**Computed lattice parameter a and density of crystals of space group I4/mmm that contain nitrogen**

The lattice parameter a and density given here for 9 crystals of space group I4/mmm that contain nitrogen came from CHGNet 0.3.0 calculations run in the chgnet package. Mean atomic masses were taken from the formulas, not from the calculations.

```
crystal    a (Å)  density (g/cm³)  mean atomic mass (u)
Sc3Al2N5   3.113              4.1                 25.89
Al2GaN3    2.929              5.1                 27.62
Sc4AlN5    3.158              4.2                 27.68
CrN        2.946              6.1                 33.00
FeN        2.878              6.9                 34.93
YSc2N3     3.314              4.8                 36.81
Nb4N3      4.424              8.0                 59.09
Ta2Nb2CN3  4.465             11.2                 75.22
Hf4TiN5    3.179             12.2                 83.19
```

Ta2Nb2CN3 came out with the largest lattice parameter a (4.465 Å), while FeN had the smallest (2.878 Å). In most pairs of crystals, the one with the higher mean atomic mass also had the larger lattice parameter a. FeN and Sc3Al2N5 did not fit this. The mean atomic mass of FeN was higher (34.93 u against 25.89 u), but its lattice parameter a, 2.878 Å, was smaller than the 3.113 Å of Sc3Al2N5.